## Change in volume per atom and distance to the site's neighbours of point defects in crystals that contain phosphorus from calculation

We calculated the change in volume per atom and distance to the site's neighbours of 17 point defects in crystals that contain phosphorus with PBE in CP2K, and the table collects the results.

```
crystal      crystal structure                                            defect  change in volume (%)  mean distance to neighbours (Å)
Al2PN                     P3m1  11.1% Sn, −2% biaxial strain in the (0001) plane                  2.12                           2.5328
BaAl2P2               P6_3/mmc                                            25% Ge                  3.23                           2.5013
Zr2Ge2PCl                 P4mm                        Se-doped, cell of 24 atoms                  1.25                           2.8566
Ga3InP4                    R3m                                             25% S                  3.24                           2.4425
Y2PCl3                  P4/mmm                        Te-doped, cell of 24 atoms                  3.15                           3.0099
LaFe4P12                  Im-3                                            25% Ru                  2.74                           2.3581
Al3Ga2As3P2                 Cm                                          16.7% Si                 -0.07                           2.4055
Al2Ga2P3N                   Pm                                           8.33% S                  0.01                           2.4113
TaW2MoP4                  Pmm2                                            25% Nb                  1.17                           2.5131
Hg2PI                      R3m                                            25% Se                  1.74                           2.7821
In5As2P3                  Imm2                                            20% Zn                 -4.93                           2.4733
Ga3In3Sb4P2               C222                        Pb-doped, cell of 24 atoms                  1.41                           2.9114
Al2SbP                     R3m                        Sn-doped, cell of 28 atoms                 -0.12                           2.6153
AlIn2AsP2                I-4m2                         S-doped, cell of 30 atoms                  0.24                           2.6483
Ta2AsP                    Imm2   11.1% Si, −1% biaxial strain in the (001) plane                  0.12                           2.5686
GaAlP2                     R3m                                            25% Si                 -1.30                           2.3300
AlGa4As2P3                Imm2                                          12.5% Ge                  1.48                           2.4781
```

Among these crystals, GaAlP2 with 25% Si has the smallest distance to the site's neighbours, 2.3300 Å, while that of Te-doped Y2PCl3 is largest, 3.0099 Å. No clear link between change in volume per atom and distance to the site's neighbours can be seen in these values.